This table reports calculated band gap and effective hole mass for 13 crystals that contain iodine. The calculations used r2SCAN in GPAW 26.7.0. Before these calculations, all structures were relaxed with PBEsol. The mean atomic mass follows from the formula alone and was not calculated.

| crystal | band gap (eV) | mean atomic mass (u) | hole mass (mₑ) |
|---|---|---|---|
| Li4I3Br (Pm-3m) | 4.899 | 61.05 | 0.85 |
| CaI2 (Pnnm) | 3.898 | 97.96 | 0.71 |
| K4HI3 (P4/mmm) | 3.869 | 67.26 | 9.00 |
| RbAgI2 (P-3m1) | 2.845 | 111.78 | 0.89 |
| Cs2TeI3Cl3 (R3m) | 2.084 | 97.83 | 1.47 |
| Li2HgI4 (P-42m) | 2.047 | 103.15 | 0.66 |
| Rb2TeI3Cl3 (R3m) | 2.032 | 87.29 | 1.49 |
| CuAg3I4 (P-43m) | 1.607 | 111.84 | 0.49 |
| Ag2HgI4 (P-42m) | 1.417 | 131.99 | 0.52 |
| TlGeI2Br (Cm) | 0.926 | 122.14 | 0.17 |
| RbGeI2Br (Cm) | 0.859 | 98.36 | 0.11 |
| CsGeI2Br (Cm) | 0.814 | 107.85 | 0.10 |
| TaCu3As2I2 (Cmm2) | 0.591 | 96.90 | 0.44 |

Crystals with a larger band gap tend to have a larger effective hole mass. CaI2 and Rb2TeI3Cl3 run counter to this trend. The band gap is 3.898 eV for CaI2 and 2.032 eV for Rb2TeI3Cl3, whereas the effective hole mass is 0.71 mₑ and 1.49 mₑ, so that the effective hole mass of CaI2 is smaller despite its larger band gap. With almost equal band gap, 3.898 eV for CaI2 and 3.869 eV for K4HI3, the two crystals still differ markedly in effective hole mass, at 0.71 mₑ and 9.00 mₑ. The effective hole mass ranges from 0.10 mₑ for CsGeI2Br to 9.00 mₑ for K4HI3.